Using FLEUR with PW91, the densities of states near the Fermi level were computed for 6 crystals of the CdI2 type. The table below summarises the results. Relaxation of the crystal structures had been carried out beforehand with LDA. Unlike the other columns, the mean atomic mass was taken from the formula rather than calculated.

| crystal | mean atomic mass (u) | DOS within 0.2 eV of the Fermi level (states/eV per atom) |
|---|---|---|
| Ag2F | 78.25 | 0.1 |
| Ta2W | 181.91 | 0.9 |
| Nb2W | 123.22 | 0.8 |
| Ag2H | 72.25 | 0.1 |
| Ag2O | 77.25 | 0.6 |
| Ag2Cl | 83.73 | 0.2 |

On the whole, where the mean atomic mass was higher, the density of states near the Fermi level was higher too. One exception was Ag2F, whose mean atomic mass of 78.25 u was higher than the 77.25 u of Ag2O, while its density of states near the Fermi level, 0.1 states/eV per atom, was lower than that of Ag2O, 0.6 states/eV per atom. The density of states near the Fermi level of Ag2F was 0.1 states/eV per atom and that of Ag2O was 0.6 states/eV per atom, a clear difference, while their mean atomic mass was nearly equal at 78.25 u and 77.25 u.